Listed here are 12 crystals with the Heusler structure together with their density of states near the Fermi level, Fermi velocity and net spin moment per atom, which were computed with PBE using FLEUR MaX-R8.1. Each structure entered these calculations after a prior relaxation with PBEsol. The mean atomic mass needs no calculation of the crystal and is obtained from the formula alone.

| crystal | DOS within 0.2 eV of the Fermi level (states/eV per atom) | mean Fermi velocity (×10⁵ m/s) | net moment per atom (μB) | mean atomic mass (u) |
|---|---|---|---|---|
| FeNi2Si | 0.77 | 3.61 | 0.8 | 50.33 |
| MnAlNi2 | 0.67 | 4.25 | 1.0 | 49.83 |
| AlFe2Mo | 0.88 | 1.89 | 0.2 | 58.66 |
| VBeFe2 | 0.81 | 2.39 | 0.2 | 42.91 |
| TmInCu2 | 3.34 | 0.94 | 0.4 | 102.71 |
| HfVFe2 | 0.92 | 2.67 | 0.2 | 85.28 |
| CrAlCo2 | 0.92 | 1.34 | 0.8 | 49.21 |
| TiAl2Ru | 0.97 | 2.55 | 0.1 | 50.73 |
| TmInAg2 | 3.38 | 1.02 | 0.3 | 124.87 |
| TmInFe2 | 2.22 | 1.52 | 1.4 | 98.86 |
| TmInAu2 | 3.26 | 1.23 | 0.3 | 169.42 |
| Fe2CoRh | 0.89 | 3.00 | 2.1 | 68.38 |

The values give no clear sign that the Fermi velocity depends on the net spin moment per atom here.